# Calculated c-axis Drude plasma energy and lattice parameter a of crystals of space group I4/mmm

I used GPAW with PBE to calculate the c-axis Drude plasma energy and lattice parameter a of 13 crystals of space group I4/mmm. The table collects the results.

```
crystal   c-axis Drude plasma energy (eV)  a (Å)
Re2W                                 8.48   3.14
TaMo2                                6.39   3.20
TaW2                                 6.14   3.21
Zr2Zn                                3.62   3.28
YAg2                                 4.16   3.75
TiGa3                                4.18   3.81
Al3Ni                                7.03   3.84
Sc2Ge2B                              5.06   3.86
TiAl2W                               5.61   3.90
Al3Cu                                9.96   3.93
Pt2Si                                8.90   3.97
LaFe2Si2                             4.39   4.06
NaGa4                                3.24   4.28
```

In this table the highest c-axis Drude plasma energy belongs to Al3Cu, with 9.96 eV, and the lowest c-axis Drude plasma energy to NaGa4, with 3.24 eV. The lattice parameter a and the c-axis Drude plasma energy do not appear to be related in any clear way here. The 3 crystals that contain aluminium have a mean c-axis Drude plasma energy of 7.53 eV, the others one of 5.46 eV.